I used GPAW with HSE06@PBE to calculate the band gap, ionisation energy and electron affinity of 16 films with (11-20) faces that contain nitrogen, and the table lists the results. All structures had first been relaxed using PBEsol.

| crystal | crystal structure | film | band gap (eV) | ionisation energy (eV) | electron affinity (eV) |
|---|---|---|---|---|---|
| GaInN2(11-20) | P3m1 | 6.7 Å | 1.776 | 6.17 | 4.394 |
| B2PN(11-20) | R3m | 8.7 Å | 1.110 | 5.22 | 4.110 |
| AlIn3N4(11-20) | P3m1 | 3.4 Å | 2.300 | 6.30 | 4.001 |
| GaAlN2(11-20) | R-3m | 8.8 Å | 1.548 | 5.52 | 3.974 |
| GaBN2(11-20) | R3m | 4.3 Å | 2.047 | 5.90 | 3.852 |
| B10Sb2P3N5(11-20) | – | 7 Å, Sb at the surface | 1.229 | 4.80 | 3.571 |
| AlGa2N3(11-20) | P3m1 | 6.3 Å | 3.166 | 6.70 | 3.530 |
| GaAl3N4(11-20) | P3m1 | 4.7 Å | 3.044 | 6.28 | 3.231 |
| Li3N(11-20) | P6/mmm | 12.6 Å | 1.636 | 4.38 | 2.742 |
| BN(11-20) | wurtzite | 8.9 Å | 5.298 | 7.52 | 2.225 |
| AlN(11-20) | P6_3/mmc | 13.2 Å | 3.209 | 5.42 | 2.207 |
| AlBN2(11-20) | P3m1 | 7.1 Å | 3.678 | 5.84 | 2.160 |
| Ca2BrN(11-20) | R-3m | 5.5 Å | 1.488 | 3.54 | 2.053 |
| Li4NCl(11-20) | R-3m | 3.6 Å | 1.899 | 3.65 | 1.748 |
| BaSrNF(11-20) | R3m | 5.8 Å | 1.214 | 2.87 | 1.659 |
| Ca2NCl(11-20) | R-3m | 7.2 Å | 2.088 | 3.55 | 1.459 |

Where one crystal has a larger band gap than another, its ionisation energy is in most cases higher too. Ca2NCl(11-20) does not fit this tendency: its band gap is larger than that of GaAlN2(11-20) (2.088 eV against 1.548 eV), yet its ionisation energy is lower (3.55 eV against 5.52 eV).

AlN(11-20) and GaInN2(11-20) also depart from the tendency. Although the band gap of AlN(11-20) is larger, at 3.209 eV compared with 1.776 eV for GaInN2(11-20), its ionisation energy (5.42 eV) is lower than that of GaInN2(11-20) (6.17 eV). Although the band gap is almost equal for B10Sb2P3N5(11-20) (1.229 eV) and BaSrNF(11-20) (1.214 eV), the ionisation energy is 4.80 eV for B10Sb2P3N5(11-20) and 2.87 eV for BaSrNF(11-20). At 5.298 eV, the band gap of BN(11-20) is the largest in the set. The smallest band gap belongs to B2PN(11-20), with 1.110 eV.